For 11 crystals that contain lead, the table gives the minimum optical phonon frequency and formation energy as calculated in UPET 0.3.1 at the PET-MAD-S 1.6 level.

```
crystal             min. optical phonon at Γ (cm⁻¹)  formation energy (eV/atom)
SiPb2C (Pmm2)                                  39.2                       0.436
Be2Ge2Pb (P4/nmm)                             −47.2                       0.310
Si4SnPbC4 (P3m1)                               30.2                       0.282
Au2PbSb2 (Cmcm)                               −40.8                       0.199
Ge7Pb (Amm2)                                   32.1                       0.103
Cd2CuAuPb2 (F222)                              37.7                       0.016
LaAlPb (I4_1md)                               −75.8                      −0.514
Pb5Te3SeS (I4mm)                              −91.0                      −0.558
ScPbBiTe4 (I-4m2)                             −45.2                      −0.622
Rb2CdPbI6 (P4/mmm)                            −36.0                      −1.226
SrPbF4 (P4/mmm)                                76.8                      −3.436
```

SiPb2C has the highest formation energy in the table, 0.436 eV/atom, and SrPbF4 has the lowest formation energy, −3.436 eV/atom. Knowing the formation energy of a crystal in this table tells little about its minimum optical phonon frequency.

In this table, imaginary frequencies carry a negative sign. Any such value indicates that the structure is not stable in its present form.